### Distance to the site's neighbours and change in volume per atom of point defects in crystals that contain oxygen

The values in the following table, the distance to the site's neighbours and change in volume per atom of 14 point defects in crystals that contain oxygen, were obtained from PET-OMAD-S calculations in UPET.

| crystal | crystal structure | defect | mean distance to neighbours (Å) | change in volume (%) |
|---|---|---|---|---|
| Sr2TiTaO6 | P4/mmm | 25% Bi | 2.8491 | 0.844 |
| K2NbSbO6 | Pmm2 | Na-doped, cell of 40 atoms | 2.7916 | -0.473 |
| Ag2SeO4 | Fddd | Li-doped, cell of 28 atoms | 2.3963 | -1.957 |
| LiNbO3 | R3c | 7.14% Cu | 2.3620 | 0.294 |
| Na3CuO2 | Ibam | Cd-doped, cell of 24 atoms | 2.3128 | 1.268 |
| SiO2 | P3_221 | Se-doped, cell of 27 atoms | 2.2453 | 7.235 |
| SrTiO3 | Imma | 16.7% F | 2.1280 | 2.674 |
| Ga4GeO8 | C2/m | Sn-doped, cell of 26 atoms | 2.0787 | 3.936 |
| PbTiO3 | P4mm | Hf-doped, cell of 30 atoms | 2.0336 | 1.522 |
| Li2PtOsO6 | R-3 | Nb-doped, cell of 40 atoms | 1.9579 | 1.060 |
| NaCaBO3 | C2/c | 5.56% Cl | 1.9516 | 5.465 |
| RuWO5 | Amm2 | 10% N | 1.8504 | -0.200 |
| AlAgO2 | Pna2_1 | Ge-doped, cell of 32 atoms | 1.7690 | 1.202 |
| HfO2 | P4_2/nmc | 6.25% Si, +3% biaxial strain in the (001) plane | 1.6777 | -0.425 |

The distance to the site's neighbours ranges from 1.6777 Å for HfO2 with 6.25% Si up to 2.8491 Å for Sr2TiTaO6 with 25% Bi. In this table, the change in volume per atom and the distance to the site's neighbours show no clear relation to each other.